### Band gaps for a set of crystals of space group C2/c

The table lists 6 crystals of space group C2/c together with their band gaps, calculated with HSE06@PBE in GPAW 26.7.0. The crystal structures had previously been relaxed with LDA. The mean atomic mass is determined by the formula alone and requires no calculation.

```json
[
  {"crystal": "CaMgSi2O6", "band gap (eV)": 7.25, "mean atomic mass (u)": 22},
  {"crystal": "MgSiO3", "band gap (eV)": 6.68, "mean atomic mass (u)": 20},
  {"crystal": "CaCdSi2O6", "band gap (eV)": 5.52, "mean atomic mass (u)": 30},
  {"crystal": "SbPO5", "band gap (eV)": 4.94, "mean atomic mass (u)": 33},
  {"crystal": "K2Sn2Se5", "band gap (eV)": 1.57, "mean atomic mass (u)": 79},
  {"crystal": "K2Pb2Se5", "band gap (eV)": 1.54, "mean atomic mass (u)": 99}
]
```

With respect to the band gap, the extremes are CaMgSi2O6 at 7.25 eV and K2Pb2Se5 at 1.54 eV. Crystals with a higher mean atomic mass tend to have a smaller band gap. An exception is CaMgSi2O6 compared with MgSiO3. Although CaMgSi2O6 has the higher mean atomic mass, 22 u against 20 u, its band gap of 7.25 eV is larger than the 6.68 eV of MgSiO3. Of the crystals listed, 3 contain silicon. Their mean band gap is 6.48 eV, while that of the others is 2.68 eV.